### Computed band gaps for crystals of space group Pmm2 that contain phosphorus

For 10 crystals of space group Pmm2 that contain phosphorus, the table gives the band gaps. The calculations used LDA as implemented in GPAW 26.7.0. We took the structures from earlier relaxations with PBEsol. Unlike the other columns, the mean atomic mass comes from the formula, not from the calculations.

| crystal | band gap (eV) | mean atomic mass (u) |
|---|---|---|
| AlInAsP | 0.92 | 61.92 |
| Mn2CuAgP2 | 0.00 | 57.21 |
| GaIn3AsP3 | 0.26 | 72.75 |
| In4SbAs2P | 0.00 | 95.23 |
| Ca3AsP | 1.12 | 45.23 |
| Ca3SbP | 0.25 | 54.59 |
| GaIn2AuP4 | 0.00 | 77.53 |
| GaIn3As3P | 0.00 | 83.74 |
| Ca3BiP | 0.00 | 72.04 |
| Al2InBP4 | 0.47 | 37.94 |

Down the group, the band gap falls at each step: Ca3AsP 1.12 eV, Ca3SbP 0.25 eV, Ca3BiP 0.00 eV. There is a tendency for the band gap to decrease as the mean atomic mass increases. Compare GaIn3AsP3 and Mn2CuAgP2. The mean atomic mass is 72.75 u for GaIn3AsP3 and 57.21 u for Mn2CuAgP2. The band gap of GaIn3AsP3, 0.26 eV, is nevertheless larger than that of Mn2CuAgP2, 0.00 eV. AlInAsP and Ca3SbP are also an exception. AlInAsP has the higher mean atomic mass (61.92 u against 54.59 u), yet its band gap is larger (0.92 eV against 0.25 eV).

Measured band gaps are usually larger than those calculated with LDA. Some of these crystals exist only on paper. The calculations do not show whether all of them can be made.